## Electron affinity, ionisation energy and band gap of films that contain oxygen

We run AM05 calculations in SIESTA on 8 films that contain oxygen and collect their electron affinity, ionisation energy and band gap in the table below. We take the crystal structures as relaxed beforehand with PBEsol, and compute everything here on top of them.

| crystal | crystal structure | film | electron affinity (eV) | ionisation energy (eV) | band gap (eV) |
|---|---|---|---|---|---|
| Ba2TaBiO6(010) | C2/m | 9.0 Å | 3.110 | 4.08 | 0.97 |
| BaCaZr2O6(100) | Imm2 | 8.8 Å | 2.118 | 5.66 | 3.54 |
| VTlO3(010) | Pbcm | 21.9 Å | 4.047 | 6.71 | 2.66 |
| In2O3(0001) | R-3c | 7.3 Å | 4.988 | 6.73 | 1.74 |
| HfO2(100) | Pca2_1 | 7.8 Å | 2.943 | 7.02 | 4.08 |
| HfTiO4(100) | P2_1 | 9.7 Å | 4.792 | 7.14 | 2.35 |
| ZrHfO4(100) | Cmmm | 13.7 Å | 3.558 | 7.18 | 3.62 |
| BeO(10-10) | wurtzite | 4.7 Å | 1.439 | 7.41 | 5.97 |

In2O3(0001) has the largest electron affinity in the table, 4.988 eV, and BeO(10-10) has the smallest, 1.439 eV. The table shows a clear tendency. Crystals whose band gap is larger mostly have an electron affinity that is smaller. Compare VTlO3(010) with Ba2TaBiO6(010). With 2.66 eV against 0.97 eV, VTlO3(010) has the larger band gap, yet its electron affinity of 4.047 eV comes out larger than the 3.110 eV we find for Ba2TaBiO6(010).